Calculated elastic constant C12, longitudinal speed of sound and elastic constant C44 of crystals of space group I4/mmm

Using MACE with MACE-MPA-0, the elastic constant C12, longitudinal speed of sound and elastic constant C44 were calculated for 12 crystals of space group I4/mmm, and the results are gathered in the table.

| crystal | C12 (GPa) | longitudinal speed of sound (km/s) | C44 (GPa) |
|---|---|---|---|
| V7Mn | 190.8 | 6.53 | 43.80 |
| CuIr2 | 128.3 | 4.72 | 127.67 |
| Fe5Cu3 | 63.5 | 5.35 | 102.63 |
| NiRu2 | 125.1 | 6.22 | 147.45 |
| HfTi2N3 | 193.6 | 7.31 | 118.01 |
| Co2NiCu | 163.8 | 5.95 | 127.60 |
| HoOs2Ge2 | 90.8 | 4.23 | 49.19 |
| Co3Ni | 166.9 | 6.44 | 151.65 |
| TaAl3 | 154.5 | 6.65 | 133.35 |
| Nb2WMo2 | 170.4 | 5.89 | 54.61 |
| Hf4TaC5 | 180.4 | 6.80 | 208.84 |
| Y2CuO4 | 147.6 | 6.30 | 25.73 |

Of all entries, HfTi2N3 shows the highest elastic constant C12, 193.6 GPa, and Fe5Cu3 the lowest, 63.5 GPa. Broadly, crystals with a higher elastic constant C12 also tend to have a higher longitudinal speed of sound. Nb2WMo2 does not fit this tendency: its elastic constant C12 is higher than that of TaAl3 (170.4 GPa against 154.5 GPa), yet its longitudinal speed of sound is lower (5.89 km/s against 6.65 km/s).